**Computed formation energy, mean nearest-neighbour distance and degree of spin polarisation near the Fermi level for crystals that contain cobalt**

Using VASP at the PBEsol level, I obtained the formation energy, mean nearest-neighbour distance and degree of spin polarisation near the Fermi level of 8 crystals that contain cobalt, as listed below. The mean atomic mass is not a result of my calculations. It follows directly from the formula.

```
crystal	structure	formation energy (eV/atom)	mean nearest-neighbour distance (Å)	degree of spin polarisation (%)	mean atomic mass (u)
Co2Pd	C2/c	0.08	2.4870	73	74.8
Co2Rh2Ru	I4/mmm	0.06	2.5259	18	85.0
CrCo2Si	Heusler	-0.36	2.4102	96	49.5
Fe3CoNiPt	Pm	-0.03	2.4245	45	80.0
Pr2TiCoO6	Fm-3m	-2.82	2.0449	83	48.5
CoAg	P4mm	0.31	2.5684	68	83.4
Co7Rh	C2/m	0.05	2.4465	59	64.4
MnFe5Co2Pd2	Amm2	0.09	2.4176	20	66.5
```

In this table CrCo2Si has the highest degree of spin polarisation near the Fermi level, 96 %, and Co2Rh2Ru the lowest, 18 %. In most cases, the crystal with the higher degree of spin polarisation near the Fermi level has the lower mean atomic mass. The tendency does not hold for CoAg and MnFe5Co2Pd2: although the degree of spin polarisation near the Fermi level of CoAg (68 %) is higher than that of MnFe5Co2Pd2 (20 %), the mean atomic mass of CoAg (83.4 u) is higher than that of MnFe5Co2Pd2 (66.5 u). The same happens for Co2Pd and Co7Rh. Of the two, Co2Pd has the higher degree of spin polarisation near the Fermi level (73 %, compared with 59 % for Co7Rh), and still its mean atomic mass, 74.8 u, is higher than the 64.4 u I get for Co7Rh.